Below are the volume per atom and density of 8 crystals that contain tantalum. These were computed, not measured. We used rSCAN as run in VASP 6.6.1. The mean atomic mass was not a result of the calculations. It followed from the formula.

```
crystal    structure  volume per atom (Å³)  density (g/cm³)  mean atomic mass (u)
TaNbNi6         Pmm2                11.985            10.84                    78
LiTa2AgO6       Cmmm                11.802             8.06                    57
TaGe            Cmmm                19.344            10.88                   127
TiTaSi4         C2/m                14.556             6.49                    57
Ta3BiN4O4         Cm                14.193             8.50                    73
TaN          WC type                10.780            15.02                    97
TaMnAlCo       F-43m                12.802            10.44                    80
TaNb3N4         Pmmm                10.677            10.03                    64
```

The density was highest for TaN (15.02 g/cm³) and lowest for TiTaSi4 (6.49 g/cm³). A higher density generally went with a higher mean atomic mass. This was a tendency, not a strict rule. The tendency failed for TaNbNi6 and TaMnAlCo. TaNbNi6 had a higher density (10.84 g/cm³ against 10.44 g/cm³). But its mean atomic mass of 78 u was lower than the 80 u of TaMnAlCo. Why was TaMnAlCo less dense than TaNbNi6 despite its heavier atoms? Its atoms took up more room, 12.802 Å³ against 11.985 Å³. Density is mean atomic mass divided by volume per atom, so the volume settled it.